**Calculated formation energy and lattice parameter a of crystals of space group R3m that contain arsenic**

Values of formation energy and lattice parameter a are given for 14 crystals of space group R3m that contain arsenic. They were obtained from PBE+D3(BJ) calculations run in CP2K.

| crystal | formation energy (eV/atom) | a (Å) |
|---|---|---|
| In5Sb4As | -0.07 | 4.5843 |
| Ga2In2Sb3As | -0.09 | 4.4194 |
| In5SbAs2P2 | -0.14 | 4.3324 |
| Ga6InSb4As3 | -0.13 | 4.2555 |
| AlGa6Sb4As3 | -0.17 | 4.2179 |
| Al2SbAs | -0.23 | 4.1867 |
| ZnSnAs2 | -0.09 | 4.1696 |
| Ga2In5As6N | -0.09 | 4.1407 |
| Ga6BSb4As3 | -0.05 | 4.1187 |
| CdSiAs2 | 0.11 | 4.1137 |
| Ga2In2AsP3 | -0.26 | 4.0515 |
| Ga3Sb2As4P | 0.02 | 3.9641 |
| GaAsTeSe2 | -0.23 | 3.8730 |
| InBAsN | -0.10 | 3.4737 |

No trend linking lattice parameter a to formation energy is evident in the data.